Calculated density, bulk modulus and mean nearest-neighbour distance for crystals that contain nickel

This table contains 17 crystals that contain nickel with their density, bulk modulus and mean nearest-neighbour distance, calculated with PET-OMat-S in UPET. Mean atomic mass is derived from the formula, not from the calculations.

| crystal | density (g/cm³) | bulk modulus (GPa) | mean atomic mass (u) | mean nearest-neighbour distance (Å) |
|---|---|---|---|---|
| Co2NiCu2Ru3 (C222) | 10.309 | 194 | 75.9 | 2.555 |
| Fe2Ni5Pd (I4/mmm) | 9.084 | 164 | 63.9 | 2.545 |
| Ni6MoSn (P2_1/m) | 9.523 | 190 | 70.9 | 2.515 |
| In3Ni2Pd (Cmmm) | 8.398 | 101 | 94.7 | 2.687 |
| Al6NiPt3 (P3m1) | 8.519 | 145 | 80.6 | 2.505 |
| NiCu2Sn (Pmmn) | 9.153 | 126 | 76.1 | 2.607 |
| Ni2IrRuSi4 (Pm) | 8.204 | 174 | 65.4 | 2.363 |
| CoNiCuMo (I-4m2) | 9.562 | 213 | 69.3 | 2.538 |
| NiPd2PtSiGe3 (Pm) | 9.464 | 131 | 89.1 | 2.444 |
| Zn2CdNi (P4/mmm) | 8.191 | 79 | 75.5 | 2.615 |
| Al3NiAg2 (P4/mmm) | 6.515 | 103 | 59.2 | 2.668 |
| Ni5AuSn6 (R-3) | 9.043 | 106 | 100.2 | 2.578 |
| Hf2CoNiSi2 (R3m) | 9.147 | 152 | 88.5 | 2.488 |
| MnCo2Ni (Pmma) | 8.758 | 95 | 57.9 | 2.471 |
| MnNi4 (I4/mmm) | 8.908 | 115 | 57.9 | 2.471 |
| Sc5NiAg4 (P4/mmm) | 6.127 | 84 | 71.5 | 2.912 |
| Ni3Cu4 (C2/m) | 9.063 | 171 | 61.5 | 2.488 |

Of all entries, CoNiCuMo has the highest bulk modulus, at 213 GPa, and Zn2CdNi the lowest, at 79 GPa. A higher bulk modulus mostly goes with a higher density.

One exception: bulk modulus is 174 GPa for Ni2IrRuSi4 and 126 GPa for NiCu2Sn, while density is 8.204 g/cm³ for Ni2IrRuSi4 and 9.153 g/cm³ for NiCu2Sn, so the density of Ni2IrRuSi4 is lower despite its higher bulk modulus. Crystals that contain copper (4 entries) have a mean bulk modulus of 176 GPa, the others one of 126 GPa. Bulk modulus is almost equal for In3Ni2Pd (101 GPa) and Al3NiAg2 (103 GPa), whereas density is 8.398 g/cm³ and 6.515 g/cm³ respectively. These calculations do not show whether all of these crystals can be made. Some exist only on paper.